Using VASP with r2SCAN+rVV10, the density of states near the Fermi level and net spin moment per atom were calculated for 15 crystals of space group P3m1 that contain selenium, and the table below presents them side by side. Before these calculations, the crystal structures had been relaxed with a different method, namely PBE+D3(BJ). While the other values are calculated, the mean atomic mass simply follows from the chemical formula of each crystal.

\begin{tabular}{lrrr}
\hline
crystal & mean atomic mass (u) & DOS within 0.2 eV of the Fermi level (states/eV per atom) & net moment per atom (μB) \\
\hline
V2TeSe3 & 77.73 & 0.5 & 0.39 \\
TiVSeS3 & 45.66 & 0.2 & 0.16 \\
V2TeSeS2 & 62.10 & 0.5 & 0.40 \\
PtReSeS3 & 92.74 & 0.7 & 0.15 \\
VPbSe3S & 87.85 & 0.5 & 0.19 \\
VMoSe2S2 & 61.49 & 0.1 & 0.16 \\
VSbSe4 & 81.43 & 0.6 & 0.19 \\
VWSeS3 & 68.32 & 0.2 & 0.15 \\
Re2Te3Se & 139.03 & 0.5 & 0.31 \\
TaVSe2S2 & 75.66 & 0.4 & 0.14 \\
VSnSe2S2 & 65.29 & 0.4 & 0.17 \\
V2Se3S & 61.81 & 0.1 & 0.32 \\
Re2TeSe3 & 122.82 & 0.6 & 0.10 \\
TaReSe2S2 & 98.20 & 0.6 & 0.09 \\
VBiSe4 & 95.97 & 0.8 & 0.18 \\
\hline
\end{tabular}

V2TeSeS2 stands out with a net spin moment per atom of 0.40 μB, the largest in the table, while the net spin moment per atom of TaReSe2S2, at 0.09 μB, is the smallest. For this set of crystals, the net spin moment per atom and the mean atomic mass vary largely independently of one another. If we separate out the 4 crystals that contain tellurium, their mean net spin moment per atom is 0.30 μB, while the others average 0.17 μB.